**The Young's modulus, bulk modulus and Poisson's ratio of crystals of space group Cm**

For 12 crystals of space group Cm we have calculated the Young's modulus, bulk modulus and Poisson's ratio with PET-OMAD-S+D3(BJ), using UPET 0.3.1, and the results are collected in the following table.

\begin{tabular}{lrrr}
\hline
crystal & Young's modulus (GPa) & bulk modulus (GPa) & Poisson's ratio \\
\hline
Sc2AlGaN4 & 363 & 224.70 & 0.231 \\
YSc4InN6 & 332 & 193.63 & 0.215 \\
Sc5GaIn2N8 & 320 & 206.32 & 0.242 \\
Sc2AlGaInN5 & 312 & 203.93 & 0.245 \\
AlGa3InN5 & 253 & 186.49 & 0.274 \\
AlGaInN3 & 210 & 174.00 & 0.298 \\
WMoO4 & 149 & 102.48 & 0.258 \\
W5Se4S6 & 122 & 74.59 & 0.228 \\
AlGaInP3 & 97 & 79.77 & 0.301 \\
AlGaInAs3 & 80 & 66.14 & 0.299 \\
AlGaInSb3 & 62 & 51.95 & 0.301 \\
In8Se5S3 & 48 & 35.34 & 0.273 \\
\hline
\end{tabular}

In most cases, a crystal with a higher Poisson's ratio has a lower Young's modulus, though this should be read as a tendency rather than a strict rule. Looking closely, Sc2AlGaInN5 and W5Se4S6 do not fit the pattern. The Poisson's ratio is 0.245 for Sc2AlGaInN5 and 0.228 for W5Se4S6, while the Young's modulus is 312 GPa for Sc2AlGaInN5 and 122 GPa for W5Se4S6, so the Young's modulus of Sc2AlGaInN5 is higher.

A similar Poisson's ratio does not guarantee a similar Young's modulus. For AlGaInN3 and AlGaInSb3 the Poisson's ratio is 0.298 and 0.301, but the Young's modulus is 210 GPa and 62 GPa. Consider AlGaInN3 0.298, AlGaInP3 0.301, AlGaInAs3 0.299, AlGaInSb3 0.301. Here one element moves down its group of the periodic table, and the Poisson's ratio goes up at some steps and down at others. Averaging over the 4 crystals that contain scandium, we obtain a Poisson's ratio of 0.233, whereas the rest of the table gives 0.279.